Below are 11 crystals of space group Pmm2 that contain silicon. Their densities of states near the Fermi level come from calculations with PBE, run in CP2K 2026.2. These results rest on structures relaxed with PBEsol, which is another method than the one used here. Keep in mind that the mean atomic mass is fixed by the formula. It is not an outcome of the calculations.

```
crystal     mean atomic mass (u)  DOS within 0.2 eV of the Fermi level (states/eV per atom)
NbV2WSi4                   61.37                                                      0.563
TiTaSi2                    71.25                                                      0.549
BaCaAu2Si2                104.59                                                      0.541
Ti2TaNbSi4                 60.24                                                      0.532
ZrTi2TaSi4                 60.03                                                      0.527
CoNiSiGe                   54.59                                                      0.523
TiNb2VSi4                  49.62                                                      0.489
TiTaNb2Si4                 65.87                                                      0.452
ZrTa3Si4                   93.30                                                      0.444
ZrTaSiGe                   93.22                                                      0.417
TaNbV2Si4                  61.01                                                      0.417
```

ZrTi2TaSi4 has a mean atomic mass of 60.03 u and TaNbV2Si4 one of 61.01 u, so the two are nearly equal in this respect. Their density of states near the Fermi level tells a different story: 0.527 states/eV per atom for ZrTi2TaSi4, 0.417 states/eV per atom for TaNbV2Si4. We find no clear trend connecting mean atomic mass and density of states near the Fermi level for these crystals.